Maximum atomic spin moment and maximum gap near the Fermi level computed for a set of chlorine vacancies in crystals that contain chlorine

Computed values of the maximum atomic spin moment and maximum gap near the Fermi level are given for 10 chlorine vacancies in crystals that contain chlorine. We used r2SCAN within GPAW 26.7.0.

| crystal | crystal structure | defect | max. spin moment of an atom (μB) | max. gap near the Fermi level (eV) |
|---|---|---|---|---|
| KCl | rock salt | Cl vacancy, cell of 31 atoms | 0.008 | 4.5 |
| CsRbICl | P4mm | Cl vacancy, cell of 31 atoms | 0.008 | 4.0 |
| SrCl2 | fluorite | Cl vacancy, cell of 23 atoms | 0.020 | 4.3 |
| CaCl2 | Pnnm | Cl vacancy, cell of 23 atoms | 0.032 | 4.0 |
| CsSrCl3 | Cmcm | Cl vacancy (5-fold site), cell of 29 atoms | 0.032 | 4.3 |
| AlCl3 | – | Cl vacancy, sheet, cell of 31 atoms | 0.094 | 3.0 |
| CsRbPdCl6 | F-43m | Cl vacancy, cell of 35 atoms | 0.500 | 0.8 |
| Rb2ZnNiCl6 | P-3m1 | Cl vacancy, cell of 29 atoms | 1.576 | 1.1 |
| Li6VCl8 | Fm-3m | Cl vacancy (5-fold site), cell of 29 atoms | 2.779 | 2.8 |
| KFeCl4 | P2_1/c | Cl vacancy (site 2 of 4), cell of 23 atoms | 3.852 | 1.7 |

We observe an inverse trend between the maximum atomic spin moment and the maximum gap near the Fermi level. Exceptions may occur. The trend does not hold for the Cl vacancy in CsSrCl3 and the Cl vacancy in CsRbICl. The Cl vacancy in CsSrCl3 has a maximum atomic spin moment of 0.032 μB, which is larger than the 0.008 μB of the Cl vacancy in CsRbICl. Its maximum gap near the Fermi level of 4.3 eV is still larger than the 4.0 eV of the Cl vacancy in CsRbICl. For the 3 crystals that contain rubidium, the maximum gap near the Fermi level averages 2.0 eV. For the others, it averages 3.5 eV.